# Computed minimum optical phonon frequency and Young's modulus for a set of crystals of space group Cm

Calculations with PET-OMat-S+D3(BJ) in UPET give the minimum optical phonon frequency and Young's modulus of the 11 crystals of space group Cm listed below.

| crystal | min. optical phonon at Γ (cm⁻¹) | Young's modulus (GPa) |
|---|---|---|
| Bi2I5Br | 32 | 14.4 |
| GaIn5Te3Se3 | 30 | 33.5 |
| Cd5SnSeS5 | 32 | 34.0 |
| InSb3Te4Se2 | 22 | 38.2 |
| BiSb3Te4Se2 | 42 | 40.5 |
| InBi2SbTe6 | 34 | 40.8 |
| AsPTeSe2 | 44 | 54.2 |
| Si2AsP | 80 | 72.3 |
| AlGa5Sb6 | 41 | 74.9 |
| Mo3TeSe4S | 83 | 83.3 |
| Ti2TaVO8 | 96 | 162.6 |

- Crystals with a higher minimum optical phonon frequency mostly have a higher Young's modulus as well.
- The tendency does not hold for Bi2I5Br and InSb3Te4Se2. The minimum optical phonon frequency of Bi2I5Br is higher (32 cm⁻¹ against 22 cm⁻¹), but its Young's modulus is lower (14.4 GPa against 38.2 GPa).
- The highest Young's modulus belongs to Ti2TaVO8 (162.6 GPa), the lowest Young's modulus to Bi2I5Br (14.4 GPa).